Calculated formation energy, effective electron mass, refractive index and band gap for crystals of 5 elements

The table below lists 6 crystals of 5 elements with their formation energy, effective electron mass, refractive index and band gap, all calculated with PBE in VASP.

```
crystal       structure  formation energy (eV/atom)  electron mass (mₑ)  long-wavelength refractive index  band gap (eV)
NaLi2TiCuSe4      P-42m                     -1.0469               1.227                              2.17           1.57
NaLiMgC2O6           R3                     -1.9450               1.311                              1.57           4.22
KNaTaNbO6            R3                     -2.5998               0.598                              2.30           2.27
BaSrTiSnO6         Pmm2                     -2.6506               0.547                              2.22           2.42
BaZr2TiPb2O9       P3m1                     -2.6995               0.992                              2.50           2.59
BaSrZrTiO6        F-43m                     -3.2160               0.631                              2.34           2.36
```

The formation energy ranges from -3.2160 eV/atom for BaSrZrTiO6 up to -1.0469 eV/atom for NaLi2TiCuSe4. There is a general tendency for the refractive index to be lower in crystals whose formation energy is higher. Not every pair follows this. Although NaLi2TiCuSe4 has a higher formation energy than NaLiMgC2O6 (-1.0469 eV/atom against -1.9450 eV/atom), its refractive index is higher (2.17 against 1.57). Averaged over the 3 crystals that contain sodium, the formation energy is -1.8639 eV/atom, compared with -2.8554 eV/atom for the remaining crystals. One known feature of PBE is that its band gaps are usually smaller than the measured values.